In this table you will find 10 crystals that contain zirconium. I computed their formation energy and net spin moment per atom with PBE, running VASP. The column with the mean atomic mass needs no calculation, since the formula already fixes it.

| crystal | structure | formation energy (eV/atom) | net moment per atom (μB) | mean atomic mass (u) |
|---|---|---|---|---|
| ZrTiCrN3 | I4mm | −1.27 | 0.380 | 38.9 |
| Zr2TiVN4 | P4mm | −1.49 | 0.158 | 42.2 |
| ZrFe2WO8 | Amm2 | −1.89 | 0.832 | 42.9 |
| ZrCoRe | Amm2 | −0.32 | 0.000 | 112.1 |
| ZrMnSi2 | Immm | −0.70 | 0.265 | 50.6 |
| Zr2Fe3Si | P6_3/mmc | −0.55 | 0.650 | 63.0 |
| Zr9V4Rh | P6_3/mmc | −0.08 | 0.000 | 80.5 |
| Zr2Cr2Ni2Si5 | Ibam | −0.53 | 0.000 | 49.5 |
| ZrV2Cu4Si6 | I4/mmm | −0.34 | 0.000 | 47.4 |
| Zr3Co2Ge3 | Cmcm | −0.71 | 0.089 | 76.2 |

Where the formation energy is higher, the net spin moment per atom is mostly smaller. I would point to Zr2Fe3Si and Zr2TiVN4 as a case that goes against this. Although Zr2Fe3Si has the higher formation energy (−0.55 eV/atom, compared with −1.49 eV/atom), its net spin moment per atom (0.650 μB) is larger than that of Zr2TiVN4 (0.158 μB). The 3 crystals that contain vanadium have a mean net spin moment per atom of 0.053 μB, the others one of 0.317 μB.